## Table of net spin moment per atom, density and degree of spin polarisation near the Fermi level for crystals of space group Fm-3m

The table lists 8 crystals of space group Fm-3m with their net spin moment per atom, density and degree of spin polarisation near the Fermi level. We calculate all values with LDA in the unnamed code. These results say nothing about whether each crystal can be made. Some of the crystals exist only on paper.

```
crystal    net moment per atom (μB)  density (g/cm³)  degree of spin polarisation (%)
Y2MnRuO6                       0.39            6.673                               35
La2TiVO6                       0.10            6.928                               20
La2TiMnO6                      0.10            7.201                               97
BaLaFe2O6                      0.62            7.305                               52
AlFe3                          1.27            7.450                               11
La2MnFeO6                      0.56            7.490                               55
La2MnRuO6                      0.39            7.810                               18
La2CoRuO6                      0.36            7.872                               52
```

The density neither rises nor falls in any clear way with the net spin moment per atom here. The density of La2CoRuO6 is 7.872 g/cm³. This is the highest value here. The lowest value belongs to Y2MnRuO6, at 6.673 g/cm³.